Crystals that contain sodium: formation energy and mean nearest-neighbour distance

The table below lists the formation energy and mean nearest-neighbour distance of 17 crystals that contain sodium, all calculated with PET-OMat-S in UPET 0.3.1.

```
crystal,structure,formation energy (eV/atom),mean nearest-neighbour distance (Å)
Na3VP2Cl2,Fmm2,-0.7883,2.4388
NaCu2,cubic Laves,0.0905,2.6989
Na3AlGeSe,Ima2,-0.4737,2.7702
Na3SI,Pm-3m,-1.1628,2.8837
Na6BiP,P-3m1,-0.3357,3.0055
NaLi6Sc,R-3m,0.1417,2.9903
NaAlSi,half-Heusler,0.0770,2.7240
Na5LiS6,Amm2,-0.8355,2.4934
Na3LiScNbN4,Pm,-0.6568,2.1924
NaNbN2,R-3m,-0.7703,2.2296
Na6CS,P-6m2,0.1256,2.6881
Na4HgP2,R-3m,-0.3730,2.7140
NaLi3Se2,Cmme,-0.9585,2.4459
NaDyS2,R-3m,-1.8612,2.7988
NaBS2,R3m,-0.3137,2.0580
NaScBi2Sb2,Pm,-0.2919,3.1347
NaPt3B,P6/mmm,-0.4444,2.2854
```

There is no clear trend linking formation energy and mean nearest-neighbour distance among the entries here.